Defect formation energy, maximum shift of a host atom and density of states near the Fermi level for a set of point defects in crystals that contain tungsten

We calculated the defect formation energy, maximum shift of a host atom and density of states near the Fermi level of 7 point defects in crystals that contain tungsten with r2SCAN, using the unnamed plane-wave code. The results are collected in the table.

| crystal | crystal structure | defect | defect formation energy (eV) | max. shift of a host atom (Å) | DOS within 0.4 eV of the Fermi level (states/eV per atom) |
|---|---|---|---|---|---|
| YWO4 | Cmmm | W-on-Y antisite, cell of 24 atoms | 6.17 | 0.3 | 0.402 |
| TiIr2WO8 | Immm | O vacancy (next to 2 Ir and 1 Ti), cell of 23 atoms | 3.90 | 0.1 | 0.307 |
| V3Al2WC2 | P3m1 | W-on-Al antisite (next to 6 Al and 6 V), cell of 32 atoms | 1.49 | 0.0 | 0.554 |
| TaWN2 | Pmm2 | Ta vacancy (site 2 of 2), cell of 23 atoms | 0.67 | 0.1 | 0.265 |
| HfNbW2O8 | P2/m | W vacancy, cell of 23 atoms | 0.27 | 0.3 | 0.230 |
| Ta2WMoC4 | Amm2 | W-on-Ta antisite (site 1 of 2), cell of 24 atoms | 0.15 | 0.0 | 0.467 |
| WMo7N8 | Pmm2 | Mo vacancy (site 5 of 5), cell of 31 atoms | -0.14 | 0.1 | 0.371 |

In most cases, the crystals with a higher density of states near the Fermi level are those with a smaller maximum shift of a host atom. The tendency does not hold for the W-on-Y antisite in YWO4 and the Ta vacancy in TaWN2. With 0.402 states/eV per atom against 0.265 states/eV per atom, the W-on-Y antisite in YWO4 has the higher density of states near the Fermi level, but with 0.3 Å against 0.1 Å, its maximum shift of a host atom is larger. The mean density of states near the Fermi level is 0.313 states/eV per atom for the 3 crystals that contain oxygen and 0.414 states/eV per atom for all others.